## Minimum optical phonon frequency and minimum direct gap across crystals that contain silicon, calculated values

For 8 crystals that contain silicon I calculated the minimum optical phonon frequency and minimum direct gap with PBE+D3(BJ) in CP2K. The results are in the table that follows. I derived the mean atomic mass from each formula. It is not an output of the calculations.

| crystal | structure | min. optical phonon at Γ (cm⁻¹) | minimum direct gap (eV) | mean atomic mass (u) |
|---|---|---|---|---|
| SiC | wurtzite | 262 | 4.032 | 20 |
| SiC | Pnnm | 201 | 1.922 | 20 |
| Ca2Si | Pnma | 97 | 0.204 | 36 |
| SiGe3 | P3m1 | 53 | 0.255 | 61 |
| SiS2 | P4_2/nmc | 52 | 1.850 | 31 |
| CdSiAs2 | I-42d | 40 | 0.578 | 73 |
| Ba3Si2 | P4_32_12 | 34 | 0.463 | 94 |
| SiAsCl | Ima2 | -88 | 1.000 | 46 |

No crystal in the table exceeds SiC (wurtzite) in minimum optical phonon frequency (262 cm⁻¹), and none falls below SiAsCl (-88 cm⁻¹). The data show an inverse link between mean atomic mass and minimum optical phonon frequency, although some crystals may not follow it. One exception is CdSiAs2: its mean atomic mass is higher than that of SiAsCl (73 u against 46 u), yet its minimum optical phonon frequency is higher (40 cm⁻¹ against -88 cm⁻¹).

Reading the phonon frequencies: I have written imaginary frequencies with a minus sign, and any such frequency shows that the structure is not stable in this form.